Each row is one of 9 crystals that contain copper, and the columns give its net spin moment per atom and density of states near the Fermi level as calculated with PBEsol using SIESTA. All structures had first been relaxed with a separate method, r2SCAN.

| crystal | structure | net moment per atom (μB) | DOS within 0.2 eV of the Fermi level (states/eV per atom) |
|---|---|---|---|
| La2CoCuO6 | R-3 | 0.19 | 0.7 |
| CoCu7 | P-6m2 | 0.16 | 0.8 |
| CoCu2Sn | P-6m2 | 0.40 | 1.4 |
| NbCoCu | Imma | 0.27 | 1.4 |
| Rb2ZnCuCl6 | P-3m1 | 0.10 | 0.4 |
| NiCu9 | P-6m2 | 0.02 | 0.4 |
| RbCuCl3 | P6_3/mmc | 0.00 | 1.2 |
| V3Cu | Pm-3n | 0.00 | 1.8 |
| Cu2SiO4 | I-42m | 0.00 | 0.6 |

The density of states near the Fermi level does not follow the net spin moment per atom in any clear way here.